Calculations with vdW-DF-cx in SIESTA 5.4.2 provide the minimum optical phonon frequency, lattice parameter a, band gap and formation energy of 6 crystals of space group P3m1 that contain sulfur, which are given in the table below.

| crystal | min. optical phonon at Γ (cm⁻¹) | a (Å) | band gap (eV) | formation energy (eV/atom) |
|---|---|---|---|---|
| MgZnSeS | 72 | 4.05 | 2.1 | -1.092 |
| MgCd2SeS2 | 38 | 4.19 | 1.5 | -0.908 |
| ScInCS | 75 | 3.85 | 1.0 | -0.405 |
| ScInSiS | 83 | 4.39 | 0.0 | -0.669 |
| ZnCdSeS | 39 | 4.02 | 0.8 | -0.670 |
| ScInGeS | 80 | 4.41 | 0.0 | -0.752 |

The minimum optical phonon frequency ranges from 38 cm⁻¹ for MgCd2SeS2 to 83 cm⁻¹ for ScInSiS. In general, a larger band gap goes together with a lower minimum optical phonon frequency. MgZnSeS and MgCd2SeS2 form an exception: with band gap values of 2.1 eV and 1.5 eV, the minimum optical phonon frequency of MgZnSeS (72 cm⁻¹) is higher than that of MgCd2SeS2 (38 cm⁻¹). The minimum optical phonon frequency does not change in one direction along the series ScInCS 75 cm⁻¹, ScInSiS 83 cm⁻¹, ScInGeS 80 cm⁻¹, although only one element is replaced by the next one down its group.